### Volume per atom, band gap, density and lattice parameter c of crystals of space group R-3c

Below are the volume per atom, band gap, density and lattice parameter c of 8 crystals of space group R-3c. They come from PBE calculations in ABINIT 10.8.3.

```json
[
  {"crystal": "ScInO3", "volume per atom (Å³)": 12.69, "band gap (eV)": 1.9, "density (g/cm³)": 5.4, "c (Å)": 14.254},
  {"crystal": "TaAgO3", "volume per atom (Å³)": 12.39, "band gap (eV)": 2.0, "density (g/cm³)": 9.0, "c (Å)": 13.890},
  {"crystal": "AlInO3", "volume per atom (Å³)": 10.27, "band gap (eV)": 2.0, "density (g/cm³)": 6.1, "c (Å)": 13.019},
  {"crystal": "Al2S3", "volume per atom (Å³)": 17.54, "band gap (eV)": 2.5, "density (g/cm³)": 2.8, "c (Å)": 16.459},
  {"crystal": "YGaO3", "volume per atom (Å³)": 11.32, "band gap (eV)": 3.8, "density (g/cm³)": 6.1, "c (Å)": 13.037},
  {"crystal": "ScBO3", "volume per atom (Å³)": 10.24, "band gap (eV)": 4.2, "density (g/cm³)": 3.4, "c (Å)": 15.459},
  {"crystal": "MgCO3", "volume per atom (Å³)": 9.63, "band gap (eV)": 5.0, "density (g/cm³)": 2.9, "c (Å)": 15.205},
  {"crystal": "CaCO3", "volume per atom (Å³)": 12.64, "band gap (eV)": 5.1, "density (g/cm³)": 2.6, "c (Å)": 17.228}
]
```

The band gap largely runs against the density. Crystals with a higher density mostly show a smaller band gap. An exception is ScBO3. Its density of 3.4 g/cm³ is higher than the 2.8 g/cm³ of Al2S3. Its band gap of 4.2 eV is larger than the 2.5 eV of Al2S3. The band gap ranges from 1.9 eV for ScInO3 to 5.1 eV for CaCO3.